Table: work function and net spin moment per atom of single layers that contain bromine

Below are 9 single layers that contain bromine with their work function and net spin moment per atom. All values were calculated with PBEsol in GPAW 26.7.0.

| crystal | work function (eV) | net moment per atom (μB) |
|---|---|---|
| TiBr3 | 4.889 | 0.250 |
| FeBr2 | 5.060 | 1.333 |
| CdFePBr | 5.361 | 0.767 |
| VBr3 | 5.476 | 0.500 |
| GaNiS2Br2 | 5.493 | 0.014 |
| CrNiS2Br2 | 5.590 | 0.458 |
| Ga2Ni2S4BrCl3 | 5.658 | 0.009 |
| Cr3CoS4Br4 | 5.716 | 0.750 |
| ZnCoBr4 | 5.834 | 0.500 |

Comparing work function with net spin moment per atom across these crystals, I find no recognisable pattern.